### Computed lattice parameter c, bulk modulus and density across crystals with the wurtzite structure

This table holds calculated lattice parameter c, bulk modulus and density for 6 crystals with the wurtzite structure. The method was PW91, and the program was VASP.

<table>
<tr><th>crystal</th><th>c (Å)</th><th>bulk modulus (GPa)</th><th>density (g/cm³)</th></tr>
<tr><td>InN</td><td>5.7895</td><td>122.4</td><td>6.65</td></tr>
<tr><td>GaAs</td><td>6.6726</td><td>61.1</td><td>5.07</td></tr>
<tr><td>SiGe</td><td>6.5296</td><td>74.0</td><td>3.78</td></tr>
<tr><td>InAs</td><td>7.1719</td><td>48.9</td><td>5.32</td></tr>
<tr><td>AlN</td><td>5.0155</td><td>195.3</td><td>3.20</td></tr>
<tr><td>AlAs</td><td>6.6462</td><td>67.7</td><td>3.60</td></tr>
</table>

The order by bulk modulus is the order by lattice parameter c turned around, row for row. The bulk modulus is highest for AlN and lowest for InAs. The two values are 195.3 GPa and 48.9 GPa. Only one element is swapped, moving down its group. The bulk modulus goes down step by step: AlAs 67.7 GPa, GaAs 61.1 GPa, InAs 48.9 GPa. Mean bulk modulus: 59.2 GPa for the 3 crystals that contain arsenic, 130.6 GPa for the others.

PW91 usually gives volumes slightly larger than measured ones. Densities therefore come out slightly too low.